## Mean nearest-neighbour distances of crystals that contain selenium

This table covers mean nearest-neighbour distances for 17 crystals that contain selenium. The numbers come from calculations. They were run in SIESTA with BLYP+D3(BJ). One column is not computed: the mean atomic mass. It is taken from the formula.

| crystal | mean atomic mass (u) | mean nearest-neighbour distance (Å) |
|---|---|---|
| In2TeSe (P-6m2) | 109.05 | 2.776 |
| Mg2Pb3SeS4 (Imm2) | 87.74 | 2.761 |
| CdSe (wurtzite) | 95.69 | 2.663 |
| HgSe (zinc blende) | 139.78 | 2.661 |
| CdSe (zinc blende) | 95.69 | 2.654 |
| Cd3TeSeS (Imm2) | 95.98 | 2.641 |
| In2SeS (R3m) | 85.17 | 2.637 |
| MgHg4Se5 (I-4m2) | 122.15 | 2.623 |
| GaInSe2 (R3m) | 85.62 | 2.595 |
| Mg3TeSeS (Imm2) | 51.92 | 2.544 |
| Mg2ZnCdSe4 (P3m1) | 67.79 | 2.534 |
| Zn5TeSe4 (I-4m2) | 77.04 | 2.492 |
| AlSe (P6_3mc) | 52.98 | 2.473 |
| ZnSe (zinc blende) | 72.18 | 2.466 |
| Ga4Se3S (R3m) | 68.48 | 2.456 |
| Zn3TeSeS (Imm2) | 72.46 | 2.455 |
| Ga2SeS (P6_3mc) | 62.62 | 2.430 |

The mean nearest-neighbour distance tends to follow the mean atomic mass. Crystals whose mean atomic mass is higher mostly have a mean nearest-neighbour distance that is larger. Not every pair fits. Zn3TeSeS has the higher mean atomic mass, 72.46 u compared with 51.92 u for Mg3TeSeS. Its mean nearest-neighbour distance, 2.455 Å, is smaller than the 2.544 Å of Mg3TeSeS. MgHg4Se5 and Mg2Pb3SeS4 likewise go against the tendency. The mean atomic mass of MgHg4Se5 is 122.15 u, and that of Mg2Pb3SeS4 is 87.74 u. The higher mean atomic mass belongs to MgHg4Se5. Even so, MgHg4Se5 has the smaller mean nearest-neighbour distance. Its value is 2.623 Å, compared with 2.761 Å for Mg2Pb3SeS4. In2TeSe has the largest mean nearest-neighbour distance in the table, at 2.776 Å. Ga2SeS has the smallest, at 2.430 Å.